The density of states near the Fermi level, degree of spin polarisation near the Fermi level, Fermi velocity and maximum atomic spin moment of 10 crystals of two elements are given in the table below. None of these values is measured: each was calculated with PW91 in SIESTA. All structures had first been relaxed with PBE, and these relaxed structures were then used for the calculations.

```
crystal  structure  DOS within 0.2 eV of the Fermi level (states/eV per atom)  degree of spin polarisation (%)  mean Fermi velocity (×10⁵ m/s)  max. spin moment of an atom (μB)
TaMn          Cmmm                                                       0.99                             32.9                           4.233                               1.0
Co3Ag       I4/mmm                                                       1.33                             77.6                           2.552                               1.8
FePd       WC type                                                       1.01                             72.9                           3.196                               3.0
FePt       WC type                                                       0.90                             60.1                           3.633                               2.9
Ni3Pd         Cmmm                                                       1.69                             81.0                           2.374                               0.7
Ni3Pd        Fm-3m                                                       1.59                             75.5                           2.218                               0.7
FeMo2         Fmmm                                                       0.69                             10.4                           5.344                               2.3
FeNi       WC type                                                       0.84                             61.6                           3.401                               2.6
NiPt          R-3m                                                       1.53                             63.2                           3.003                               0.8
Ni3Au        Fm-3m                                                       1.42                             71.0                           2.107                               0.6
```

The data suggest that the density of states near the Fermi level tends to decrease as the maximum atomic spin moment increases, even if not every crystal follows this. FePd and FeMo2 are a case where the tendency fails, since FePd has the larger maximum atomic spin moment (3.0 μB compared with 2.3 μB) but a density of states near the Fermi level that is higher (1.01 states/eV per atom compared with 0.69 states/eV per atom).

FePd comes out with the largest maximum atomic spin moment in the table, 3.0 μB, whilst Ni3Au has the smallest maximum atomic spin moment, 0.6 μB. Going down the group in the series FeNi 2.6 μB, FePd 3.0 μB, FePt 2.9 μB, the maximum atomic spin moment goes up at some steps and down at others. Averaged over the 4 crystals that contain iron, the maximum atomic spin moment is 2.7 μB, compared with 0.9 μB for the rest.